For 6 crystals of space group Immm that contain palladium I computed lattice parameter a, density and lattice parameter b at the PBE level in GPAW. The table gives the values. The mean atomic mass is not a result of the calculations. It follows directly from the formula. The densities here are likely slightly too low, since PBE usually gives volumes slightly larger than measured.

| crystal | mean atomic mass (u) | a (Å) | density (g/cm³) | b (Å) |
|---|---|---|---|---|
| Pd3Pt2 | 142 | 2.79 | 15.31 | 3.965 |
| Pd2Pt | 136 | 2.79 | 14.69 | 3.949 |
| Ag2Pd | 107 | 2.90 | 10.59 | 4.031 |
| Li2PdO2 | 30 | 3.04 | 4.66 | 3.843 |
| Co2PdSi6 | 44 | 3.84 | 5.19 | 5.706 |
| CoPd2Si6 | 49 | 3.91 | 5.39 | 5.861 |

Sorting by lattice parameter a shows a tendency: the crystals with a larger lattice parameter a mostly have a lower mean atomic mass. CoPd2Si6 and Li2PdO2 are an exception. CoPd2Si6 has the larger lattice parameter a (3.91 Å against 3.04 Å). Yet its mean atomic mass is higher, at 49 u against 30 u.